The table below lists the electronic permittivity and band gap of 8 crystals of three elements, all calculated with EV93 in VASP. It should be borne in mind that the atomic positions and cell shapes come from a prior relaxation with r2SCAN.

| crystal | electronic relative permittivity | band gap (eV) |
|---|---|---|
| LiTaO3 (R3c) | 4.8 | 4.12 |
| Zn2SeS (Cm) | 5.7 | 2.42 |
| Al2GeSe (I-42d) | 9.6 | 1.62 |
| W3SeO12 (R-3) | 7.2 | 2.12 |
| MgGa2O4 (R3m) | 3.6 | 3.03 |
| Ca4Cl5F3 (Pm) | 2.8 | 5.37 |
| ZnSnO3 (R3c) | 4.4 | 1.73 |
| AlAgSe2 (P3m1) | 8.6 | 1.39 |

- Looking down the electronic permittivity column, the values run from 2.8 for Ca4Cl5F3 up to 9.6 for Al2GeSe.
- As a general tendency, where the band gap is larger, the electronic permittivity is lower.
- Compare Zn2SeS with ZnSnO3: Zn2SeS has the larger band gap, 2.42 eV as against 1.73 eV, and yet its electronic permittivity (5.7) is higher than that of ZnSnO3 (4.4).
- Taking the 4 crystals that contain selenium on their own, we find a mean electronic permittivity of 7.8. For the remainder the mean is 3.9.